Crystals of space group C2/c: volumes per atom

Listed are 10 crystals of space group C2/c and their volumes per atom. The calculations used PBE and were carried out in VASP 6.6.1. The mean atomic mass comes from the formula alone, not from the calculations.

| crystal | volume per atom (Å³) | mean atomic mass (u) |
|---|---|---|
| CdS2 | 23.6 | 59 |
| Y | 32.4 | 89 |
| VAl4N5 | 8.6 | 23 |
| MgSnO2 | 16.4 | 44 |
| Li | 19.8 | 7 |
| B4C | 6.6 | 11 |
| TeO | 17.8 | 72 |
| NaCl | 23.1 | 29 |
| Sr | 54.7 | 88 |
| Al5P2 | 17.4 | 28 |

In most pairs of crystals, the one with the higher mean atomic mass also has the larger volume per atom. Compare MgSnO2 with Li. With 44 u against 7 u, MgSnO2 has the higher mean atomic mass. Its volume per atom, however, is smaller, at 16.4 Å³ against 19.8 Å³. With 89 u and 88 u, Y and Sr have almost equal mean atomic masses. Their volumes per atom, 32.4 Å³ and 54.7 Å³, are clearly apart. Among these crystals, Sr has the largest volume per atom (54.7 Å³) and B4C the smallest volume per atom (6.6 Å³).